All values below are calculated results, not measurements: net spin moment per atom and shear modulus of 10 crystals of three elements, obtained with PBE using the unnamed code.

```
crystal   structure  net moment per atom (μB)  shear modulus (GPa)
HfNiO3          R-3                       0.4                 65.2
Al2CoPt     Heusler                       0.3                 77.3
Al2CoCu      P4/mmm                       0.1                 71.5
MnNiO3          R-3                       0.2                 98.6
Ti2CoSi       F-43m                       0.7                 57.8
NdHS         P4/nmm                       1.0                 44.8
MnCdTe2       I-42d                       1.2                 12.4
NbRuO4         Cmmm                       0.2                 78.8
Li6MnCl8      Fm-3m                       0.3                 16.2
TiMnO3          R-3                       1.0                 59.0
```

Sorting by shear modulus roughly reverses the order by net spin moment per atom, with a higher shear modulus usually meaning a smaller net spin moment per atom. Compare TiMnO3 with Li6MnCl8: shear modulus 59.0 GPa against 16.2 GPa, so TiMnO3 has the higher shear modulus. Its net spin moment per atom, 1.0 μB, is still larger than the 0.3 μB of Li6MnCl8.